**Computed minimum direct gap and electron affinity for films with (100) faces**

Calculations with r2SCAN, carried out in VASP, provided the minimum direct gap and electron affinity of the 11 films with (100) faces given in the table.

| crystal | crystal structure | film | minimum direct gap (eV) | electron affinity (eV) |
|---|---|---|---|---|
| Al2O3(100) | C2/m | 5.7 Å | 5.22 | 2.1 |
| ZrO2(100) | P4_2/nmc | 10.8 Å | 4.04 | 2.1 |
| Zn2CdS3(100) | Cmc2_1 | 5.9 Å | 3.11 | 3.5 |
| SiGe(100) | Ama2 | 3.9 Å, H-capped | 2.36 | 2.8 |
| SiSn(100) | Imm2 | 4.2 Å, H-capped | 2.10 | 3.0 |
| InHO2(100) | Pmn2_1 | 8.3 Å | 2.01 | 4.4 |
| NaSbO3(100) | Pnma | 5.5 Å | 1.81 | 4.5 |
| RbKS3(100) | Cmc2_1 | 11.0 Å | 1.75 | 3.0 |
| ZnO(100) | P4_2/mnm | 8.3 Å | 1.54 | 4.1 |
| Ge(100) | P4_32_12 | 14.8 Å, H-capped | 1.23 | 3.8 |
| In5As4P(100) | I-4m2 | 6.4 Å | 1.18 | 4.4 |

In general, a larger minimum direct gap is accompanied by a smaller electron affinity. Counter to this tendency, the electron affinity of NaSbO3(100) (4.5 eV) is larger than that of Ge(100) (3.8 eV), even though the minimum direct gap of NaSbO3(100) is larger (1.81 eV vs 1.23 eV). A further exception is found for InHO2(100) and RbKS3(100): InHO2(100) has the larger minimum direct gap of the two (2.01 eV against 1.75 eV), yet its electron affinity (4.4 eV) is larger than that of RbKS3(100) (3.0 eV).